The values of shear modulus, transverse speed of sound and volume per atom shown here for 11 crystals of two elements come from optB88-vdW calculations carried out in SIESTA 5.4.2.

| crystal | structure | shear modulus (GPa) | transverse speed of sound (km/s) | volume per atom (Å³) |
|---|---|---|---|---|
| LaCd | CsCl type | 18.9 | 1.637 | 29.7 |
| TaTe4 | P4/mcc | 23.0 | 1.770 | 31.2 |
| LaS | rock salt | 40.5 | 2.710 | 25.8 |
| Al3Rh | Cu3Au type | 38.6 | 2.739 | 14.8 |
| NiSi | Pmmn | 54.0 | 2.996 | 12.0 |
| FeCo | CsCl type | 80.2 | 3.112 | 11.5 |
| GaF3 | R-3c | 48.3 | 3.222 | 11.3 |
| LiMg | CsCl type | 19.7 | 3.920 | 20.2 |
| ScS | rock salt | 57.7 | 4.007 | 17.8 |
| TiN | rock salt | 191.1 | 5.984 | 9.6 |
| SiO2 | P4_2/mnm | 192.2 | 6.844 | 8.1 |

In this set, SiO2 has the smallest volume per atom, at 8.1 Å³, and TaTe4 the largest volume per atom, at 31.2 Å³. Crystals with a larger volume per atom mostly show a lower shear modulus, with some exceptions. One exception is ScS against GaF3: ScS has the larger volume per atom (17.8 Å³ against 11.3 Å³), yet its shear modulus is higher, at 57.7 GPa compared with 48.3 GPa.